### Minimum direct gaps across crystals that contain silicon

Here are 9 crystals that contain silicon with their minimum direct gaps. The values come from vdW-DF-cx calculations run in SIESTA 5.4.2. Structures: relaxed earlier with PBE, then used as they were. The mean atomic mass is simply taken from each formula and isn't part of the calculated results.

| crystal | structure | mean atomic mass (u) | minimum direct gap (eV) |
|---|---|---|---|
| Si2N2O | Cmc2_1 | 20.04 | 4.91 |
| MgSiO3 | C2/c | 20.08 | 4.69 |
| CaAl2Si2O8 | P-3c1 | 21.40 | 4.67 |
| Si3N4 | P6_3/m | 20.04 | 4.33 |
| ZnSiN2 | Pna2_1 | 30.37 | 3.64 |
| SiGeO4 | P2_1/c | 27.45 | 2.49 |
| SnSiO4 | C2 | 35.13 | 2.45 |
| HfSi2SnO8 | Pmmm | 40.11 | 1.57 |
| Si2SnCO8 | Pmmm | 26.24 | 0.17 |

Crystals with a higher mean atomic mass mostly have a smaller minimum direct gap, though not in every case. Compare ZnSiN2 and Si2SnCO8: ZnSiN2 has a mean atomic mass of 30.37 u and Si2SnCO8 one of 26.24 u, so ZnSiN2 has the higher mean atomic mass. Its minimum direct gap is larger, though: 3.64 eV for ZnSiN2, 0.17 eV for Si2SnCO8. Averaged over the 3 crystals that contain tin, the minimum direct gap is 1.40 eV. For the rest it is 4.12 eV.